Each row of the table is one of 6 elemental crystals. The density of states near the Fermi level and Fermi velocity are given for each. The calculations used revPBE+SOC and were run in Elk 10.4.9. The crystal structures were relaxed beforehand, with PBE.

| crystal | structure | DOS within 0.2 eV of the Fermi level (states/eV per atom) | mean Fermi velocity (×10⁵ m/s) |
|---|---|---|---|
| Bi | Pm-3m | 0.58 | 12.71 |
| Sn | Pm-3m | 0.56 | 13.07 |
| In | bcc | 0.47 | 14.40 |
| In | Pm-3m | 0.56 | 12.88 |
| Ge | Pm-3m | 0.49 | 13.95 |
| As | Pm-3m | 0.45 | 15.69 |

The Fermi velocity and the density of states near the Fermi level tend to move in opposite directions in this table. A crystal with a higher Fermi velocity will most often have a lower density of states near the Fermi level. A few may break the pattern. For Bi the density of states near the Fermi level is 0.58 states/eV per atom. No crystal in the table goes above that. For As it is 0.45 states/eV per atom, and none goes below.